For 6 point defects in crystals that contain selenium, the density of states near the Fermi level, outward shift of the neighbours and maximum shift of a host atom were calculated with r2SCAN in VASP 6.6.1. The values are given below.

| crystal | crystal structure | defect | DOS within 0.4 eV of the Fermi level (states/eV per atom) | mean outward shift of neighbours (Å) | max. shift of a host atom (Å) |
|---|---|---|---|---|---|
| PdSe2 | Pa-3 | Pd vacancy, cell of 23 atoms | 0.6 | 0.0 | 0.07 |
| PdSe | NiAs type | Se-on-Pd antisite, cell of 36 atoms | 0.5 | 0.1 | 0.09 |
| Cd2SeS | R-3m | Se vacancy, cell of 27 atoms | 0.1 | 0.2 | 0.16 |
| In2TeSe | R-3m | Se-on-In antisite, cell of 28 atoms | 0.4 | 0.1 | 0.21 |
| KCu4Se3 | P4/mmm | K vacancy, cell of 31 atoms | 0.5 | 0.0 | 0.03 |
| NiCuSe2 | P3m1 | Se-on-Cu antisite (site 1 of 3), cell of 36 atoms | 0.5 | 0.1 | 0.41 |

The density of states near the Fermi level ranges from 0.1 states/eV per atom for the Se vacancy in Cd2SeS to 0.6 states/eV per atom for the Pd vacancy in PdSe2. As a rule, the outward shift of the neighbours falls as the density of states near the Fermi level rises in this table.